## Table of density of states near the Fermi level, formation energy and mean nearest-neighbour distance: crystals of space group P4mm that contain carbon

We calculated the density of states near the Fermi level, formation energy and mean nearest-neighbour distance of 12 crystals of space group P4mm that contain carbon with PBE in VASP and give the results in the table. Unlike the other columns, the mean atomic mass comes from the formula, not from the calculations.

| crystal | DOS within 0.2 eV of the Fermi level (states/eV per atom) | formation energy (eV/atom) | mean nearest-neighbour distance (Å) | mean atomic mass (u) |
|---|---|---|---|---|
| Ti2HgC2 | 0.29 | -0.0053 | 2.1107 | 64.07 |
| MgNbOs2C4 | 0.31 | 0.4613 | 1.7611 | 68.21 |
| Sc2Cu3Ru3C2 | 0.42 | -0.0977 | 2.1415 | 60.78 |
| MgHfOs2C4 | 0.50 | 0.3595 | 1.7745 | 78.91 |
| MgTiOs2C4 | 0.47 | 0.4482 | 1.7511 | 62.58 |
| Cd2Co3Ni3C2 | 0.78 | 0.0416 | 2.0720 | 60.17 |
| CaV2C2 | 0.64 | -0.1722 | 2.0827 | 33.20 |
| La3Ti3Al2C2 | 0.79 | -0.1875 | 2.3649 | 63.83 |
| Hf3MoC2N2 | 0.41 | -1.0125 | 2.2133 | 85.43 |
| Ga2Fe3Co3C | 0.69 | -0.1187 | 2.1783 | 55.09 |
| MgZrOs2C4 | 0.51 | 0.3323 | 1.7762 | 68.00 |
| Cd2Fe3Ni3C2 | 0.94 | 0.0656 | 2.0892 | 59.25 |

The formation energy and the mean nearest-neighbour distance tend to run against each other. A higher formation energy usually comes with a smaller mean nearest-neighbour distance. Ti2HgC2 and CaV2C2 go the other way. Although the formation energy of Ti2HgC2 is higher (-0.0053 eV/atom versus -0.1722 eV/atom), its mean nearest-neighbour distance of 2.1107 Å is larger than the 2.0827 Å found for CaV2C2.

The series MgTiOs2C4 1.7511 Å, MgZrOs2C4 1.7762 Å, MgHfOs2C4 1.7745 Å differs in one element only, taken from successive rows of one group. The mean nearest-neighbour distance shows no steady trend. Of the crystals in the table, La3Ti3Al2C2 has the largest mean nearest-neighbour distance, 2.3649 Å, and MgTiOs2C4 the smallest, 1.7511 Å.